What follows is a table of effective electron mass, effective hole mass and band gap for 8 crystals that contain yttrium, computed with WC in FLEUR. The crystal structures had been relaxed with PBEsol before these calculations.

| crystal | structure | electron mass (mₑ) | hole mass (mₑ) | band gap (eV) |
|---|---|---|---|---|
| La2YScO6 | P3m1 | 1.6 | 3.633 | 3.23 |
| YNiSb | half-Heusler | 0.8 | 0.256 | 0.30 |
| YSc2In2N5 | R-3m | 0.6 | 0.414 | 1.29 |
| YGaN2 | R-3m | 0.4 | 0.679 | 1.46 |
| YInO3 | R3c | 0.4 | 2.033 | 2.66 |
| YAlN2 | P3m1 | 0.2 | 1.881 | 1.76 |
| YGaN2 | P-4m2 | 0.2 | 1.365 | 0.37 |
| YIn2N3 | Immm | 0.1 | 0.448 | 0.45 |

Mostly, the crystals with a larger effective hole mass also show a larger band gap. An exception shows up with YGaN2 (P-4m2), whose effective hole mass of 1.365 mₑ is larger than that of YSc2In2N5 (0.414 mₑ). Its band gap, 0.37 eV, is nonetheless smaller than the 1.29 eV of YSc2In2N5.